Calculated values of the density and volume per atom are reported for 11 crystals of space group P3m1. SevenNet was used throughout, with SevenNet-0 as the method. The values of the mean atomic mass follow from the formula of each crystal and are not computed quantities.

\begin{tabular}{lrrr}
\hline
crystal & density (g/cm³) & volume per atom (Å³) & mean atomic mass (u) \\
\hline
HfSi3O8 & 2.694 & 20.07 & 32.56 \\
MgBeO2 & 2.825 & 9.60 & 16.33 \\
Mg3TeSeS & 3.090 & 27.90 & 51.92 \\
Si2SnC3 & 4.676 & 12.48 & 35.15 \\
CaZn5Cd2O8 & 5.272 & 14.17 & 44.99 \\
ZnCdTe2 & 5.468 & 32.87 & 108.25 \\
AlIn2BN4 & 5.474 & 12.27 & 40.43 \\
MgZnHgTe3 & 5.553 & 33.54 & 112.18 \\
MgHg2SeS2 & 5.829 & 27.00 & 94.76 \\
La3YO6 & 6.268 & 15.94 & 60.16 \\
Co6Cu5Ru3 & 9.598 & 12.04 & 69.61 \\
\hline
\end{tabular}

The volume per atom ranges from 9.60 Å³ for MgBeO2 to 33.54 Å³ for MgZnHgTe3. Crystals with a higher mean atomic mass tend to have a larger volume per atom as well. This tendency does not hold for Co6Cu5Ru3 and HfSi3O8. Although Co6Cu5Ru3 has the higher mean atomic mass of the two (69.61 u against 32.56 u), its volume per atom, 12.04 Å³, is smaller than that of HfSi3O8, 20.07 Å³. When the crystals are grouped, the 3 that contain tellurium show a mean volume per atom of 31.44 Å³, while the remainder show 15.45 Å³.